The band gaps of crystals that contain zinc as calculated

The table below lists the band gaps of 12 crystals that contain zinc, as I calculated them with PBEsol+U in VASP. The crystal structures come from an earlier relaxation with PBEsol. The mean atomic mass in the table is not a calculated result. It follows from the formula.

| crystal | structure | band gap (eV) | mean atomic mass (u) |
|---|---|---|---|
| MgZn2CdSn2O8 | C2/m | 0.550 | 45 |
| ZnCdSnO4 | Imma | 0.259 | 51 |
| Zn2TeSe | P3m1 | 0.740 | 84 |
| CdZnS2 | P3m1 | 1.496 | 60 |
| Mg4ZnO5 | I4/mmm | 3.268 | 24 |
| MgZnSnO4 | Imma | 1.261 | 39 |
| Mg2Zn2Te3S | Cm | 1.221 | 74 |
| Zn2Cd2Te3S | Cm | 0.625 | 96 |
| Zn2Hg2TeSe3 | Pm | 0.000 | 112 |
| ZnCO3 | R-3c | 3.933 | 25 |
| GdZnTl | P6_3/mmc | 0.000 | 142 |
| Zn3SeS2 | Imm2 | 2.134 | 57 |

In most pairs of crystals, the one with the higher mean atomic mass has the smaller band gap. The tendency does not hold for Zn2TeSe and ZnCdSnO4. The mean atomic mass of Zn2TeSe is higher (84 u against 51 u), but its band gap (0.740 eV) is larger than that of ZnCdSnO4 (0.259 eV).